### Crystals of space group P-3m1 that contain iodine: elastic constant C13, lattice parameter a and elastic constant C12

Calculated with MACE-MPA-0 in MACE, the elastic constant C13, lattice parameter a and elastic constant C12 of 12 crystals of space group P-3m1 that contain iodine are set out below. Mean atomic masses are taken from the formulae and do not come from the calculations.

| crystal | C13 (GPa) | a (Å) | C12 (GPa) | mean atomic mass (u) |
|---|---|---|---|---|
| Y3C2I | 34.1 | 3.7594 | 61.2 | 69.6 |
| Li6I3N | 12.3 | 4.0785 | 20.4 | 43.6 |
| Ag3IBr2 | 32.8 | 4.2262 | 33.2 | 101.7 |
| Ag3I2Br | 29.7 | 4.2974 | 30.7 | 109.6 |
| Na2AgI3 | 14.0 | 4.5254 | 16.6 | 89.1 |
| CsLiI2 | 7.4 | 4.7273 | 8.4 | 98.4 |
| K3IBr2 | 9.3 | 4.8642 | 7.2 | 67.3 |
| K3I2Cl | 9.5 | 4.8776 | 8.3 | 67.8 |
| Rb2AgI3 | 12.6 | 4.8824 | 21.2 | 109.9 |
| CsNaI2 | 6.6 | 4.9490 | 7.4 | 102.4 |
| Rb3I2Br | 8.2 | 5.1543 | 6.4 | 98.4 |
| CsKI2 | 6.6 | 5.1733 | 6.0 | 106.5 |

There is a general tendency for a higher elastic constant C12 to be accompanied by a higher elastic constant C13. CsLiI2 is an exception: its elastic constant C12 is higher than that of K3IBr2 (8.4 GPa against 7.2 GPa), yet its elastic constant C13 is lower (7.4 GPa against 9.3 GPa). Another exception is found for CsNaI2 and Rb3I2Br. Of the two, CsNaI2 has the higher elastic constant C12, at 7.4 GPa against 6.4 GPa, but its elastic constant C13 (6.6 GPa) is lower than that of Rb3I2Br (8.2 GPa).